Computed minimum optical phonon frequency and bulk modulus of selected crystals of space group Pmm2

For 14 crystals of space group Pmm2, the minimum optical phonon frequency and bulk modulus were calculated with PBE, using CP2K, and are summarised in the table.

```
crystal   min. optical phonon at Γ (cm⁻¹)  bulk modulus (GPa)
TaNbN2                              202.3               322.5
PtIrWMo                             104.8               310.1
TaNbP2                              121.1               192.9
Ta2SiGe                             122.0               173.1
TiVGe2                               81.4               131.6
Si2SnC                              140.1                92.5
SrHf7                                50.2                80.8
GaInAsN                              59.8                80.5
ScCuTeO                              52.8                74.0
AlInSbN                              77.7                68.1
Si5GeSn2                             61.9                66.4
Al4SbAs3                             69.5                61.1
LiScTeS                              75.8                49.7
GeSn2Pb                              32.6                34.4
```

Crystals with a higher bulk modulus tend to have a higher minimum optical phonon frequency as well, though not without exceptions. The tendency does not hold for SrHf7 compared with LiScTeS. With bulk modulus values of 80.8 GPa and 49.7 GPa, their minimum optical phonon frequencies are 50.2 cm⁻¹ and 75.8 cm⁻¹, so the minimum optical phonon frequency of SrHf7 is lower.